We ran PBEsol calculations in CP2K for 6 films with (10-10) faces. The table shows the resulting work function and density of states near the Fermi level.

| crystal | crystal structure | film | work function (eV) | DOS within 0.2 eV of the Fermi level (states/eV per atom) |
|---|---|---|---|---|
| Ni3BiAs2(10-10) | – | 9 Å, Bi at the surface | 4.1 | 0.7 |
| RhPb(10-10) | P6/mmm | 16.4 Å | 4.2 | 0.5 |
| Zr4PN3(10-10) | – | 11 Å, P at the surface | 5.1 | 0.5 |
| NbN(10-10) | – | 10 Å, Nb at the surface | 3.6 | 0.5 |
| NiAs(10-10) | – | 9 Å, As at the surface | 4.7 | 0.7 |
| NiCu(10-10) | R-3m | 5.7 Å | 4.9 | 1.3 |

The work function does not tell you much about the density of states near the Fermi level here. We see no clear trend. NbN(10-10) has the smallest work function of all entries. Zr4PN3(10-10) has the largest work function.